Here are 17 crystals of two elements. The columns show Young's modulus and volume per atom. These are calculated values. The method is LDA, and the program is SIESTA 5.4.2.

```
crystal            Young's modulus (GPa)  volume per atom (Å³)
PtPb2 (P-3m1)                         42                  25.0
SnS (WC type)                         48                  23.2
Mg3P (Cu3Au type)                     51                  18.4
SnS2 (Fd-3m)                          71                  22.5
SiSe2 (CdI2 type)                     79                  20.7
NbS2 (R3m)                            83                  18.0
GeSe (NiAs type)                      84                  22.1
PtTe2 (CdI2 type)                     95                  24.1
SiSn (wurtzite)                       96                  26.7
TiS2 (Pa-3)                           97                  17.1
IrSn2 (fluorite)                     102                  20.9
NbN (wurtzite)                       133                  12.7
InNi (CsCl type)                     148                  14.5
ScRh (CsCl type)                     173                  15.7
RuO2 (rutile)                        244                  10.1
VAl3 (I4/mmm)                        261                  14.0
PtW3 (Cu3Au type)                    370                  15.1
```

The top value of the volume per atom belongs to SiSn: 26.7 Å³. The bottom value belongs to RuO2: 10.1 Å³. There is an inverse trend here. Where the volume per atom is larger, the Young's modulus is mostly lower.

Not every pair fits. SiSn has the larger volume per atom, 26.7 Å³ compared with 18.4 Å³ for Mg3P. Its Young's modulus, 96 GPa, is higher than the 51 GPa of Mg3P. 4 of the crystals contain tin. Their mean volume per atom is 23.3 Å³. For the others it is 17.5 Å³.

Expect slightly high densities from LDA. The reason is that its volumes are usually slightly too small.